### Elastic constant C12, shear modulus and elastic constant C44 of crystals that contain gold

Below are the elastic constant C12, shear modulus and elastic constant C44 of 9 crystals that contain gold. Each value comes from a MACE-MPA-0 calculation carried out in MACE.

```
crystal	structure	C12 (GPa)	shear modulus (GPa)	C44 (GPa)
FeAuIr6	P4/mmm	240.5	140.87	156
AuPd	P4/mmm	102.1	37.55	71
Fe2Ni3Au3	P-4m2	150.9	51.15	68
Sc2AgAu	Heusler	61.1	36.47	46
Ni2AuPb	Heusler	116.0	16.67	43
LiMgAuSn	F-43m	60.4	12.87	36
Co2Cu3AuSn6	P312	69.1	32.10	36
AlInAu6	P4/mmm	112.1	6.48	6
Rb4AuRhC4	P-3m1	19.9	14.55	5
```

On the whole, the elastic constant C12 is higher where the elastic constant C44 is higher, although the rule is not strict. Not every pair fits, however. Compared with AlInAu6, Sc2AgAu has the higher elastic constant C44, 46 GPa against 6 GPa, and still its elastic constant C12 of 61.1 GPa is lower than the 112.1 GPa of AlInAu6. Another counterexample follows from comparing AuPd with Ni2AuPb. Although the elastic constant C44 of AuPd is higher (71 GPa against 43 GPa), the elastic constant C12 of AuPd is lower, with 102.1 GPa compared with 116.0 GPa for Ni2AuPb. Among these crystals, Rb4AuRhC4 has the lowest elastic constant C12, 19.9 GPa, and FeAuIr6 the highest, 240.5 GPa.